Point defects in crystals that contain silicon: maximum atomic spin moment and gap between filled and empty levels

The values below are calculated with HSEsol in the unnamed plane-wave code and cover the maximum atomic spin moment and gap between filled and empty levels of 9 point defects in crystals that contain silicon. The structures come from a prior relaxation with PBEsol.

```
crystal	crystal structure	defect	max. spin moment of an atom (μB)	gap between filled and empty levels (eV)
K2SiF6	Fm-3m	F vacancy, cell of 35 atoms	0.1	2.7
LuScSi2O7	C2	Lu interstitial, cell of 34 atoms	0.2	0.9
Si3CO8	C2	In-doped, cell of 48 atoms	0.3	0.2
Mg4Si2GeSnN8	P1	Mg vacancy (site 2 of 4), cell of 31 atoms	0.5	0.3
ThHfSi2O8	I-4m2	N-doped, cell of 36 atoms	0.5	0.0
Mg2SiO4	P-3m1	N-doped, cell of 42 atoms	0.5	2.7
SiO2	rutile	3.12% N, +1% biaxial strain in the (001) plane	0.6	2.8
SiGe5N8	Cc	Ge vacancy (site 3 of 5), cell of 27 atoms	0.7	1.1
SiGeSn2O8	P2/m	Sn vacancy, cell of 47 atoms	0.7	0.3
```

For the 3 crystals that contain germanium, we find a mean maximum atomic spin moment of 0.6 μB. The remaining crystals average 0.4 μB. We find no clear connection between the maximum atomic spin moment and the gap between filled and empty levels of these crystals.